Table of mean nearest-neighbour distance and surface energy: films with (10-10) faces

I ran SevenNet-l3i5 calculations in SevenNet for 12 films with (10-10) faces and collected their mean nearest-neighbour distance and surface energy in the table below.

\begin{tabular}{lrrrr}
\hline
crystal & crystal structure & film & mean nearest-neighbour distance (Å) & surface energy (J/m²) \\
\hline
ZrHfC2(10-10) & R-3m & 4.7 Å & 2.153 & 3.51 \\
HfTi2N3(10-10) & P-3m1 & 5.3 Å & 1.980 & 2.45 \\
TiNbAl2Ru4(10-10) & R-3m & 5.0 Å & 2.489 & 2.42 \\
Ni(10-10) & hcp & 8.6 Å & 2.461 & 2.14 \\
HfW5N6(10-10) & P-31m & 8.6 Å & 2.114 & 2.03 \\
HfN(10-10) & NiAs type & 10.8 Å & 2.225 & 1.92 \\
PtRh(10-10) & R-3m & 3.9 Å & 2.633 & 1.69 \\
Cu5Pt(10-10) & P-3m1 & 9.1 Å & 2.501 & 1.57 \\
Zr2InC(10-10) & P6\_3/mmc & 14.4 Å & 2.492 & 1.47 \\
YGaPt(10-10) & P-62m & 18.9 Å & 2.771 & 1.12 \\
Zr3Te2S(10-10) & R32 & 5.5 Å & 2.695 & 0.65 \\
AlInAs2(10-10) & P-3m1 & 10.0 Å & 2.671 & 0.44 \\
\hline
\end{tabular}

As a rule in this table, a larger mean nearest-neighbour distance goes together with a lower surface energy. TiNbAl2Ru4(10-10) and HfW5N6(10-10) go against this. TiNbAl2Ru4(10-10) has the larger mean nearest-neighbour distance of the two, 2.489 Å compared with 2.114 Å, but its surface energy, 2.42 J/m², is higher than the 2.03 J/m² of HfW5N6(10-10). YGaPt(10-10) has the largest mean nearest-neighbour distance in the table, 2.771 Å, and HfTi2N3(10-10) has the smallest mean nearest-neighbour distance, 1.980 Å.